What follows is a table of volume per atom and density for 8 crystals that contain sulfur, computed with the unnamed plane-wave code at the PBE level. The column with the mean atomic mass is taken from the formula of each crystal rather than from the calculations.

```
crystal          structure  mean atomic mass (u)  volume per atom (Å³)  density (g/cm³)
Ba2S                  Cmmm                   102                  39.3              4.3
HfSnTeS3             P-6m2                    87                  36.6              3.9
ZnCd2S              P6/mmm                    81                  21.1              6.3
ZrTaS3    cubic perovskite                    74                  21.2              5.8
TeS2                P6/mmm                    64                  20.3              5.2
TiInS3              P6/mmm                    52                  29.2              2.9
ZnS                 P6_3mc                    49                  20.2              4.0
Be3Pd2S               R-3m                    45                  13.9              5.4
```

Among the crystals listed, the largest volume per atom belongs to Ba2S (39.3 Å³) and the smallest volume per atom to Be3Pd2S (13.9 Å³). In general, the volume per atom follows the mean atomic mass: where the mean atomic mass is higher, the volume per atom is usually larger too. One departure from this trend is ZnCd2S: its mean atomic mass of 81 u is higher than that of TiInS3 (52 u), yet its volume per atom, 21.1 Å³, is smaller than the 29.2 Å³ of TiInS3.